### Data set of crystals that contain silver: density, band gap and mean nearest-neighbour distance

For 10 crystals that contain silver we calculated the density, band gap and mean nearest-neighbour distance with r2SCAN, using GPAW 26.7.0, and collected the results in the table below. The column with the mean atomic mass was not calculated. It is simply worked out from the chemical formula.

| crystal | structure | mean atomic mass (u) | density (g/cm³) | band gap (eV) | mean nearest-neighbour distance (Å) |
|---|---|---|---|---|---|
| NaAgCl2 | R-3m | 50.4 | 3.86 | 3.1 | 2.7860 |
| ScAg3Cl4F2 | I4/mmm | 54.8 | 3.23 | 3.0 | 2.3247 |
| ScAg | CsCl type | 76.4 | 6.36 | 0.0 | 2.9592 |
| KAgBr2 | P-3m1 | 76.7 | 4.35 | 2.8 | 3.0127 |
| Ag2O | antifluorite | 77.2 | 8.26 | 0.0 | 2.4736 |
| NaAl2AgTe4 | I-4 | 86.9 | 4.46 | 2.0 | 2.6996 |
| CuAg2Sn | P-6m2 | 99.5 | 9.12 | 0.0 | 2.7870 |
| AgInTe2 | P-4m2 | 119.5 | 5.87 | 0.2 | 2.7895 |
| Ag2HgI4 | I-4 | 132.0 | 5.70 | 1.6 | 2.8533 |
| AgAu2Sn3 | P-6m2 | 143.0 | 10.30 | 0.0 | 2.8283 |

Across the table, a higher density tends to go with a smaller band gap. Compare NaAgCl2 with ScAg3Cl4F2. Although NaAgCl2 has the higher density (3.86 g/cm³, against 3.23 g/cm³), its band gap of 3.1 eV is larger than the 3.0 eV of ScAg3Cl4F2.